Volume per atom and effective electron mass for a set of crystals of four elements

For this part of the work we calculated the volume per atom and effective electron mass of 6 crystals of four elements, using PBE+U as implemented in VASP, and the results are collected in the table below. The mean atomic mass depends only on the formula, so it is not an outcome of the calculations.

| crystal | structure | mean atomic mass (u) | volume per atom (Å³) | electron mass (mₑ) |
|---|---|---|---|---|
| HfZn2SiO6 | R3 | 43 | 10.3 | 0.4 |
| Mg2SiGeO6 | R3 | 25 | 9.6 | 0.4 |
| V2MnCoAs2 | R3m | 61 | 14.2 | 1.1 |
| HgPb2SeS2 | P3m1 | 126 | 26.1 | 0.2 |
| MgPb2SeS2 | P3m1 | 97 | 24.8 | 0.3 |
| LuBi2ClO4 | P4/mmm | 87 | 17.0 | 0.3 |

Of all the entries, V2MnCoAs2 shows the largest effective electron mass, namely 1.1 mₑ, and HgPb2SeS2 the smallest, namely 0.2 mₑ. In most cases, the crystals whose volume per atom is larger are those whose effective electron mass is smaller. Against this trend, V2MnCoAs2 combines a larger volume per atom than Mg2SiGeO6 (14.2 Å³ versus 9.6 Å³) with an effective electron mass that is larger (1.1 mₑ versus 0.4 mₑ).